## Computed band gap and ionisation energy for films with (110) faces

Calculations with PBE in GPAW 26.7.0 were carried out for 8 films with (110) faces. The resulting band gap and ionisation energy are summarized in the table.

\begin{tabular}{lrrrr}
\hline
crystal & crystal structure & film & band gap (eV) & ionisation energy (eV) \\
\hline
ZrPtSi(110) & half-Heusler & 10.8 Å & 0.149 & 3.859 \\
NaFeF3(110) & Cmcm & 9.0 Å & 0.286 & 4.041 \\
Ge(110) & diamond & 10.2 Å, H-capped & 0.605 & 4.421 \\
BAs(110) & zinc blende & 20.4 Å & 0.310 & 5.073 \\
Ga2AsP(110) & – & 8 Å, P at the surface & 1.081 & 5.138 \\
MgSe(110) & rock salt & 7.8 Å & 1.321 & 5.140 \\
CsRbI2(110) & – & 11 Å, Rb at the surface & 3.343 & 5.288 \\
InAgSe2(110) & I-42d & 4.4 Å & 1.774 & 5.843 \\
\hline
\end{tabular}

In most cases, the ionisation energy is higher where the band gap is larger. An exception to this tendency is provided by Ge(110) and BAs(110): Ge(110) has the larger band gap of the two (0.605 eV against 0.310 eV), yet its ionisation energy (4.421 eV) is lower than that of BAs(110) (5.073 eV). The band gap is largest for CsRbI2(110) (3.343 eV) and smallest for ZrPtSi(110) (0.149 eV).